## Calculated electron affinity, minimum direct gap and ionisation energy for films with (001) faces

For 12 films with (001) faces, we calculated the electron affinity, minimum direct gap and ionisation energy with LDA, using VASP 6.6.1. The results are given below. The geometries entering these calculations had been relaxed with PBE.

| crystal | crystal structure | film | electron affinity (eV) | minimum direct gap (eV) | ionisation energy (eV) |
|---|---|---|---|---|---|
| SiGe2Sn(001) | C2/m | 7.1 Å, H-capped | 3.93 | 0.890 | 4.823 |
| Sn(001) | diamond | 10.0 Å, H-capped | 4.60 | 0.393 | 4.990 |
| Ge(001) | diamond | 7.2 Å, H-capped | 3.98 | 1.172 | 5.149 |
| AgCl(001) | rock salt | 14.0 Å | 5.06 | 2.106 | 5.819 |
| Ca3Pb2Br10(001) | – | 11 Å, Pb at the surface | 3.47 | 3.002 | 6.379 |
| CaBr2(001) | – | 11 Å, Ca at the surface | 2.57 | 3.995 | 6.570 |
| ZrHfO4(001) | P2_1/c | 5.4 Å | 3.65 | 3.378 | 7.032 |
| MgGeO3(001) | C2/m | 5.9 Å | 4.87 | 2.406 | 7.098 |
| LaNbO4(001) | I4_1/a | 5.9 Å | 3.08 | 4.127 | 7.128 |
| ScTaO4(001) | P2/c | 5.1 Å | 4.35 | 2.812 | 7.163 |
| HfO2(001) | Pbca | 15.3 Å | 4.06 | 3.529 | 7.589 |
| SiO2(001) | P4_12_12 | 5.3 Å | 4.99 | 3.262 | 8.251 |

Of the crystals in the table, LaNbO4(001) has the largest minimum direct gap (4.127 eV) and Sn(001) the smallest minimum direct gap (0.393 eV). A larger minimum direct gap is, in most cases, accompanied by a higher ionisation energy. Compared with ScTaO4(001), CaBr2(001) has a larger minimum direct gap (3.995 eV against 2.812 eV) but a lower ionisation energy (6.570 eV against 7.163 eV), contrary to the trend. The comparison of LaNbO4(001) with SiO2(001) gives another counterexample. Of the two, LaNbO4(001) has the larger minimum direct gap, 4.127 eV against 3.262 eV. Its ionisation energy, however, is lower than that of SiO2(001), 7.128 eV against 8.251 eV. Crystals that contain germanium, 3 in number, have a mean minimum direct gap of 1.489 eV, whereas the others have one of 2.956 eV.